**Crystals of space group C2: volume per atom, maximum atomic spin moment and formation energy**

The table lists the volume per atom, maximum atomic spin moment and formation energy of 9 crystals of space group C2, as calculated with PBE+U in VASP 6.6.1.

```
crystal      volume per atom (Å³)  max. spin moment of an atom (μB)  formation energy (eV/atom)
SrV2F10                     17.66                               1.0                       -3.34
LaNbVO6                     13.44                               1.0                       -3.19
VCuPbF7                     13.94                               1.9                       -2.62
Li4VCr3O8                    9.24                               2.9                       -2.43
CaMn2F10                    15.25                               2.9                       -2.88
Ca4Cr6ReO16                 16.19                               3.6                       -2.40
Li6Mn5O12                    9.23                               3.8                       -2.11
Na5FeGe2O8                  14.98                               4.2                       -2.02
CrFeAg2O4                   12.70                               4.3                       -1.46
```

When the crystals are compared by formation energy, those with the higher values are mostly found to have a larger maximum atomic spin moment too. VCuPbF7 and CaMn2F10 go against this. Although the formation energy of VCuPbF7 (-2.62 eV/atom) is higher than that of CaMn2F10 (-2.88 eV/atom), a smaller maximum atomic spin moment is obtained for VCuPbF7: 1.9 μB against 2.9 μB. Averaged over the 4 crystals that contain vanadium, the maximum atomic spin moment is 1.7 μB. For the remaining crystals, the average is 3.8 μB.